**Calculated ionisation energy, band gap and electron affinity of films with (010) faces**

CP2K was used with LDA to calculate the ionisation energy, band gap and electron affinity of the 12 films with (010) faces tabulated below. Before these calculations, all geometries had been optimised using PBEsol.

```
crystal,crystal structure,film,ionisation energy (eV),band gap (eV),electron affinity (eV)
TiGeO4(010),Cmmm,12.9 Å,8.08,1.19,6.89
CsHClF(010),Ima2,10.3 Å,6.71,4.67,2.04
K3Na2Cl5(010),Immm,6.1 Å,6.56,4.82,1.74
Ga2S3(010),Cc,9.6 Å,6.15,1.72,4.43
GaCuSeS(010),Cc,7.7 Å,5.38,1.18,4.19
Pb5Te2Se2S(010),R3m,6.6 Å,4.80,0.47,4.33
Ga3In2As3P2(010),Imm2,4.1 Å,5.07,1.08,3.99
Zn4SeS3(010),Cm,7.7 Å,6.12,2.48,3.63
Si4GeSn(010),Imm2,"8.0 Å, H-capped",4.44,0.90,3.54
Ge5Te2Se2S(010),Cm,4.0 Å,5.15,1.36,3.78
Ga4SbAsP2(010),Cm,4.0 Å,5.37,1.50,3.86
Ge4SnTe3Se2(010),Cm,6.2 Å,4.92,0.49,4.43
```

Crystals with a higher ionisation energy generally also have a larger band gap, although the pattern is not without exceptions. One counter-example is TiGeO4(010), whose ionisation energy of 8.08 eV is higher than the 6.12 eV of Zn4SeS3(010). Even so, its band gap is smaller, at 1.19 eV compared with 2.48 eV. A further case is GaCuSeS(010), whose ionisation energy (5.38 eV) is higher than that of Ge5Te2Se2S(010) (5.15 eV) but whose band gap (1.18 eV) is smaller than that of Ge5Te2Se2S(010) (1.36 eV). The 3 crystals that contain tellurium have a mean ionisation energy of 4.96 eV. For the remaining entries the mean is 5.99 eV.